**Crystals that contain hafnium: density of states near the Fermi level and Fermi velocity**

The values in the table come from r2SCAN calculations in VASP 6.6.1 and give the density of states near the Fermi level and Fermi velocity of 10 crystals that contain hafnium. The calculations start from crystal structures relaxed with PBEsol.

| crystal | structure | DOS within 0.2 eV of the Fermi level (states/eV per atom) | mean Fermi velocity (×10⁵ m/s) |
|---|---|---|---|
| HfNb | P2_1/m | 1.24 | 3.1 |
| Hf2VRh | P4/mmm | 0.98 | 3.4 |
| ZrHf | P-3m1 | 0.74 | 3.8 |
| HfTaCN | P3m1 | 0.62 | 3.3 |
| HfWSnC | R3m | 0.48 | 5.0 |
| HfNbN2 | P4/mmm | 0.42 | 8.7 |
| HfMoC2 | P4/mmm | 0.38 | 7.0 |
| HfVN2 | P4/mmm | 0.35 | 5.0 |
| HfPbO2 | R3m | 0.34 | 6.0 |
| HfTaN2 | P-6m2 | 0.32 | 5.0 |

The density of states near the Fermi level ranges from 0.32 states/eV per atom for HfTaN2 to 1.24 states/eV per atom for HfNb. In most cases, a crystal with a higher density of states near the Fermi level has a lower Fermi velocity. Compared with HfTaN2, HfNbN2 has a higher density of states near the Fermi level, 0.42 states/eV per atom against 0.32 states/eV per atom, but a Fermi velocity that is higher, 8.7 ×10⁵ m/s against 5.0 ×10⁵ m/s.